**Calculated volume per atom, lattice parameter c and density of crystals with the rutile structure**

Using PBEsol calculations run in Quantum ESPRESSO, the volume per atom, lattice parameter c and density were determined for 13 crystals with the rutile structure. The results are shown below. The column for the mean atomic mass requires no calculation, as its values are determined by the chemical formula alone.

| crystal | volume per atom (Å³) | c (Å) | mean atomic mass (u) | density (g/cm³) |
|---|---|---|---|---|
| PtO2 | 10.9 | 3.1967 | 76 | 11.56 |
| NaO2 | 12.9 | 4.6481 | 18 | 2.37 |
| CaH2 | 15.2 | 3.6488 | 14 | 1.53 |
| TiO2 | 10.3 | 2.9401 | 27 | 4.28 |
| Rb2O | 29.6 | 4.3208 | 62 | 3.49 |
| SnO2 | 12.2 | 3.2210 | 50 | 6.81 |
| CoF2 | 11.2 | 3.1808 | 32 | 4.77 |
| Zr2N | 15.7 | 3.2739 | 65 | 6.92 |
| ZnH2 | 8.4 | 2.6964 | 22 | 4.46 |
| SnF2 | 18.9 | 3.7973 | 52 | 4.58 |
| AuO2 | 11.8 | 3.3840 | 76 | 10.76 |
| RuS2 | 16.9 | 3.6344 | 55 | 5.41 |
| CaCl2 | 27.7 | 4.1342 | 37 | 2.22 |

Of the crystals listed, Rb2O has the largest volume per atom (29.6 Å³), while the smallest volume per atom belongs to ZnH2 (8.4 Å³). Sorting the crystals by lattice parameter c reveals a general tendency for the volume per atom to be larger where the lattice parameter c is larger. The trend does not hold for every pair. For NaO2 the lattice parameter c is 4.6481 Å, larger than the 3.7973 Å of SnF2, but the volume per atom of NaO2 is 12.9 Å³, which is smaller than the 18.9 Å³ found for SnF2.